The table below lists the band gaps of 7 crystals of three elements, calculated with PBEsol in CP2K. Structural relaxation was carried out beforehand with a different method, HSE06. The mean atomic mass is determined by the formula of each crystal and is therefore independent of the calculations.

```
crystal   structure  mean atomic mass (u)  band gap (eV)
NbGaO4         P2/c                  37.8            3.1
Ba4PbO5        I4/m                  83.7            1.8
SrPbO2        P-3m1                  81.7            0.7
SrSnO3         R-3c                  50.9            1.9
La2NiSe4     I4/mmm                  93.2            0.0
MgGeO3          R-3                  29.0            4.1
Ba3MoO6        C2/m                  60.4            2.0
```

The data suggest an inverse tendency: where the mean atomic mass is higher, the band gap is usually smaller. An exception is Ba4PbO5. Its mean atomic mass (83.7 u) is higher than that of SrPbO2 (81.7 u), yet its band gap, 1.8 eV, is larger than the 0.7 eV of SrPbO2. Among the crystals in the table, MgGeO3 has the largest band gap, at 4.1 eV, and La2NiSe4 has the smallest band gap, at 0.0 eV.